Crystals of three elements, density and mean nearest-neighbour distance from calculation

For 15 crystals of three elements, the density and mean nearest-neighbour distance given below were calculated with RPBE using SIESTA. Unlike the other quantities, the mean atomic mass is taken from the formula rather than calculated.

| crystal | structure | density (g/cm³) | mean atomic mass (u) | mean nearest-neighbour distance (Å) |
|---|---|---|---|---|
| Ru4Si3Ge | Pm | 8.122 | 70 | 2.479 |
| Sc2InN3 | Immm | 5.532 | 41 | 2.263 |
| Cd2HgS3 | P6_3mc | 5.383 | 87 | 2.589 |
| ZrSiO4 | F-43m | 2.103 | 31 | 1.701 |
| LaRhSi3 | I4mm | 5.851 | 65 | 2.571 |
| Ga3InN4 | Pm | 5.974 | 48 | 2.008 |
| In3As2P | Imm2 | 4.870 | 88 | 2.656 |
| TiSiO4 | P321 | 1.991 | 23 | 1.715 |
| TaVO4 | P2_1/c | 7.137 | 49 | 2.002 |
| Mg2HgSe3 | P-3m1 | 5.831 | 81 | 2.830 |
| MgZnO2 | R-3m | 4.930 | 30 | 2.162 |
| NiPtSi | Amm2 | 11.485 | 94 | 2.383 |
| AlIn2N3 | Cmc2_1 | 5.747 | 50 | 2.015 |
| WMoN2 | Pmm2 | 12.213 | 77 | 2.188 |
| CaY6Ag | P-6m2 | 4.393 | 85 | 3.536 |

In most cases the mean nearest-neighbour distance is larger where the mean atomic mass is higher. Although the mean atomic mass of NiPtSi is higher than that of Mg2HgSe3 (94 u against 81 u), its mean nearest-neighbour distance is smaller (2.383 Å against 2.830 Å). TaVO4 and MgZnO2 also depart from the tendency: TaVO4 has the higher mean atomic mass (49 u against 30 u), yet its mean nearest-neighbour distance is smaller (2.002 Å against 2.162 Å). Among these crystals the mean nearest-neighbour distance is largest for CaY6Ag (3.536 Å) and smallest for ZrSiO4 (1.701 Å).